Calculated density and volume per atom are given below for 12 crystals with the hcp structure. All values were obtained with PBEsol+D3(BJ) using the unnamed code.

\begin{tabular}{lrr}
\hline
crystal & density (g/cm³) & volume per atom (Å³) \\
\hline
Re & 21.67 & 14.27 \\
Os & 23.14 & 13.65 \\
Rh & 12.88 & 13.27 \\
Ti & 5.00 & 15.88 \\
Ag & 11.20 & 15.99 \\
Cu & 9.76 & 10.82 \\
Zr & 7.05 & 21.49 \\
Al & 2.86 & 15.67 \\
Hg & 15.29 & 21.78 \\
Pt & 21.99 & 14.73 \\
Ru & 12.86 & 13.05 \\
Hf & 14.23 & 20.83 \\
\hline
\end{tabular}

The density ranges from 2.86 g/cm³ for Al to 23.14 g/cm³ for Os. No clear trend links the volume per atom to the density among these crystals. The relation used throughout is that density equals mean atomic mass divided by volume per atom. The conversion from u per Å³ to g/cm³ is a factor of 1.6605.